**Calculated values of density and mean nearest-neighbour distance for crystals of space group P4/mmm**

For 9 crystals of space group P4/mmm, the following table gives the density and mean nearest-neighbour distance. These values come from calculations with LDA, carried out in GPAW. The mean atomic mass requires no calculation of the crystal at all, since it follows from the formula.

| crystal | density (g/cm³) | mean atomic mass (u) | mean nearest-neighbour distance (Å) |
|---|---|---|---|
| Mg3ZnS4 | 3.358 | 33.3 | 2.5142 |
| FeRuSi4 | 5.710 | 44.9 | 2.3410 |
| CaTi2PbO6 | 6.394 | 43.9 | 2.0706 |
| Ta2VMoSi8 | 7.543 | 61.1 | 2.5734 |
| FeCu | 9.128 | 59.7 | 2.4233 |
| AlCuRh2 | 9.793 | 74.1 | 2.5365 |
| NiCu2Ag | 10.176 | 73.4 | 2.5556 |
| Al2CoOs | 10.281 | 75.8 | 2.5149 |
| CoPt | 16.767 | 127.0 | 2.6001 |

On the whole, the density and the mean atomic mass rise together: where the density is higher, the mean atomic mass is mostly higher too, with some exceptions. Compare CaTi2PbO6 with FeRuSi4: CaTi2PbO6 has the higher density, 6.394 g/cm³ against 5.710 g/cm³, while its mean atomic mass of 43.9 u is lower than the 44.9 u of FeRuSi4. FeRuSi4 is the less dense of the two even though its atoms are heavier. The reason is that they take up more room, with a volume per atom of 13.05 Å³ against 11.40 Å³ for CaTi2PbO6. Since density is the mean atomic mass divided by the volume per atom, the extra volume more than cancels the extra mass. Of all the crystals in the table, CoPt has the highest density, at 16.767 g/cm³, whereas Mg3ZnS4 has the lowest density, at 3.358 g/cm³.

Volumes calculated with LDA tend to come out slightly smaller than measured values, which makes the densities slightly too high.